### Mean nearest-neighbour distance and density for a set of crystals that contain tantalum

The entries in the table are the mean nearest-neighbour distance and density of 16 crystals that contain tantalum, computed with r2SCAN in the unnamed plane-wave code. The mean atomic mass is simply obtained from the formula, whereas the other values come from the calculations.

| crystal | structure | mean nearest-neighbour distance (Å) | density (g/cm³) | mean atomic mass (u) |
|---|---|---|---|---|
| Sr5Ta2Nb2O15 | P-3m1 | 2.05 | 6.364 | 51.1 |
| Sr2TaGaO6 | I4/m | 2.11 | 7.070 | 52.2 |
| La2TaSbO8 | Cm | 2.03 | 7.184 | 59.0 |
| TaV2MoSi4 | Pmm2 | 2.54 | 7.228 | 61.4 |
| Y4TaN5 | I4 | 2.23 | 7.360 | 60.7 |
| ZrTaC2 | P-6 | 2.16 | 9.099 | 74.0 |
| TiTaNbN3 | I4mm | 2.13 | 9.761 | 60.6 |
| Ta2Nb3MoC6 | P3m1 | 2.22 | 10.123 | 67.4 |
| Ta2Nb2VN5 | P-6m2 | 2.19 | 10.674 | 66.9 |
| TaNbCN | P-6m2 | 2.23 | 11.162 | 75.0 |
| TaCr2 | P6_3/mmc | 2.55 | 11.534 | 95.0 |
| Ta2I | C2/m | 2.73 | 12.641 | 162.9 |
| Ta3SiC2 | P6_3/mmc | 2.28 | 12.876 | 99.2 |
| TiTaW | Imma | 2.75 | 13.452 | 137.6 |
| TaWC2 | Pmm2 | 2.21 | 14.765 | 97.2 |
| Ta2C | CdI2 type | 2.19 | 14.993 | 124.6 |

On the whole, the mean atomic mass is higher where the density is higher. TaWC2 and Ta2I show that the rule can fail. The density is higher for TaWC2 (14.765 g/cm³) than for Ta2I (12.641 g/cm³), whereas the mean atomic mass is lower for TaWC2 (97.2 u) than for Ta2I (162.9 u). The volume per atom of Ta2I is 21.403 Å³, while that of TaWC2 is 10.932 Å³. This difference is why Ta2I ends up less dense than TaWC2, despite its heavier atoms, since density is the mean atomic mass divided by the volume per atom. The mean density is 6.873 g/cm³ for the 3 crystals that contain oxygen and 11.205 g/cm³ for all other crystals in the table.